The rows hold 12 crystals that contain oxygen. Their band gap and effective electron mass are calculated values, obtained with PBE in CP2K. Before these calculations, each structure was relaxed with PBE+D3(BJ). Unlike the other values, mean atomic mass is taken directly from the formula.

```
crystal           band gap (eV)  mean atomic mass (u)  electron mass (mₑ)
TaVMo2O11 (R3m)           1.287                    40                0.80
ZrTe2O8 (P-3m1)           2.747                    43                0.59
Bi2TeSeO (R3m)            0.704                   128                0.20
CaZrI2O2 (P4mm)           1.062                    70                0.78
SrZrI2O2 (P4mm)           1.176                    77                0.72
HfSiGe2O8 (Pmm2)          2.392                    40                0.35
ScAlO3 (P3m1)             3.582                    24                0.45
LiNbSb2O6 (P4mm)          0.559                    44                0.59
KNbSb2O6 (P4mm)           0.736                    47                0.55
BaZrI2O2 (P4mm)           1.060                    86                0.67
YAlO3 (P3m1)              2.843                    33                0.38
LuAlO3 (P3m1)             2.716                    50                0.36
```

The largest band gap belongs to ScAlO3 (3.582 eV), and the smallest band gap to LiNbSb2O6 (0.559 eV). Sort the rows by band gap, and the mean atomic mass mostly falls. SrZrI2O2 breaks the tendency. With 1.176 eV, its band gap is larger than the 0.559 eV of LiNbSb2O6. Its mean atomic mass of 77 u is higher than the 44 u of LiNbSb2O6. Compare also CaZrI2O2 and KNbSb2O6. CaZrI2O2 has the larger band gap: 1.062 eV, while KNbSb2O6 has 0.736 eV. Its mean atomic mass is nevertheless higher: 70 u, while KNbSb2O6 has 47 u. The crystals that contain aluminium, 3 of them, have a mean band gap of 3.047 eV. For those that do not, it is 1.303 eV.